# Sheets that contain tin: band gap and electron affinity

Below are band gap and electron affinity for 13 sheets that contain tin. The values were computed with HSE06@PBE, using GPAW. The calculations use structures relaxed earlier with PBE+D3(BJ).

| crystal | form | band gap (eV) | electron affinity (eV) |
|---|---|---|---|
| GeSn2Se6 | 3 layers | 0.90 | 5.3 |
| HgSnSe2 | 3 layers | 1.16 | 4.6 |
| HfSnSe4 | 2 layers | 1.23 | 5.0 |
| SnSe2 | parallel, Se over Se | 1.27 | 5.1 |
| GeSnS4 | single layer | 1.74 | 5.3 |
| ZrSn3S8 | single layer | 1.76 | 5.5 |
| ZrSn2S6 | 2 layers | 1.81 | 5.4 |
| SnP2S6 | 2 layers | 2.12 | 4.7 |
| ZrHfSn2S8 | single layer | 2.22 | 4.9 |
| SnS2 | parallel, S over S | 2.28 | 5.0 |
| Mg2SnBr6 | 2 layers | 3.59 | 3.2 |
| SnO2 | 3 layers | 3.61 | 6.0 |
| BaSnF4 | 2 layers | 4.37 | 1.9 |

The band gap of BaSnF4, 4.37 eV, is the largest in the table. That of GeSn2Se6, 0.90 eV, is the smallest. For these crystals, band gap and electron affinity are not related in any evident way. For Mg2SnBr6 and SnO2, band gap is almost the same (3.59 eV, 3.61 eV), while electron affinity is clearly not (3.2 eV, 6.0 eV). Of the crystals listed, 4 contain selenium. Their mean band gap is 1.14 eV, against 2.61 eV for the others.